Sheets that contain tin and their calculated ionisation energy, band gap and electron affinity

For this part of the work we calculated the ionisation energy, band gap and electron affinity of 6 sheets that contain tin, using r2SCAN+rVV10 as implemented in VASP 6.6.1, and the results are collected in the table below. We took the crystal structures as relaxed earlier with PBEsol.

| crystal | ionisation energy (eV) | band gap (eV) | electron affinity (eV) |
|---|---|---|---|
| ZrSn2S6 | 6.921 | 1.3 | 5.606 |
| ZrSnS4 | 6.901 | 1.7 | 5.239 |
| SnSe2 | 6.296 | 1.1 | 5.231 |
| SnSe | 4.222 | 0.9 | 3.311 |
| SnS | 4.663 | 1.6 | 3.041 |
| SnPbO2 | 4.911 | 2.9 | 1.969 |

Among these crystals, ZrSn2S6 has the largest electron affinity, at 5.606 eV, while SnPbO2 has the smallest, at 1.969 eV. There is a general tendency for the electron affinity to be larger where the ionisation energy is higher, even if not every crystal follows it. This tendency does not hold everywhere. SnPbO2 has a higher ionisation energy than SnSe (4.911 eV against 4.222 eV), yet its electron affinity of 1.969 eV is smaller than the 3.311 eV of SnSe.